## On the maximum zone-centre phonon frequency without LO shift and elastic constant C11 of crystals that contain zinc

PET-MAD-S 1.6 calculations in UPET give the maximum zone-centre phonon frequency without LO shift and elastic constant C11 shown below for 9 crystals that contain zinc.

```
crystal,"max. phonon at Γ, no LO shift (cm⁻¹)",C11 (GPa)
ZnPb3S4 (R-3m),264,64
ZnPb3Se4 (R-3m),171,56
LaZn3Si2 (P6/mmm),312,124
ZnCdTe2 (R3m),175,68
Zn6Se5S (P3m1),315,104
MgZn2SeS2 (P3m1),360,108
Zn3TeSe2 (P3m1),239,93
ZnCd2N2 (I4/mmm),670,198
Zn3HgTe2S2 (P3m1),317,85
```

The highest maximum zone-centre phonon frequency without LO shift belongs to ZnCd2N2 (670 cm⁻¹), the lowest to ZnPb3Se4 (171 cm⁻¹). A higher elastic constant C11 mostly goes with a higher maximum zone-centre phonon frequency without LO shift. An exception: LaZn3Si2 has the higher elastic constant C11 (124 GPa against 85 GPa for Zn3HgTe2S2) but a lower maximum zone-centre phonon frequency without LO shift (312 cm⁻¹ against 317 cm⁻¹).